The table below lists the minimum direct gap, minimum optical phonon frequency, volume per atom and maximum zone-centre phonon frequency without LO shift of 8 crystals that contain silver, all of which I calculated with PBE+D3(BJ) in VASP.

```
crystal  structure  minimum direct gap (eV)  min. optical phonon at Γ (cm⁻¹)  volume per atom (Å³)  max. phonon at Γ, no LO shift (cm⁻¹)
GaAgBr4       C2/m                     1.23                             41.5                26.808                                 227.8
InAgCl4       C2/m                     1.87                             33.9                25.094                                 280.2
ScAgBr4       P2/m                     1.35                             34.2                28.189                                 261.1
Ag4I3Cl       P3m1                     1.10                             18.1                29.336                                 196.1
LuAgNF         R3m                     0.94                             71.3                14.950                                 486.5
LuAgPF         R3m                     0.71                             84.4                16.378                                 301.3
AgI         P4/nmm                     1.25                             37.3                30.072                                 121.5
AgSbBr4       P2/m                     1.40                             32.7                30.085                                 185.2
```

The volume per atom and the maximum zone-centre phonon frequency without LO shift mostly move in opposite directions: when the volume per atom is larger, the maximum zone-centre phonon frequency without LO shift is usually lower. An example that breaks the pattern is ScAgBr4 compared with GaAgBr4. Its volume per atom (28.189 Å³) is larger than that of GaAgBr4 (26.808 Å³), and still its maximum zone-centre phonon frequency without LO shift (261.1 cm⁻¹) is higher than the 227.8 cm⁻¹ of GaAgBr4. If I only take the 3 crystals that contain bromine, the mean volume per atom is 28.361 Å³. The other crystals give a mean of 23.166 Å³.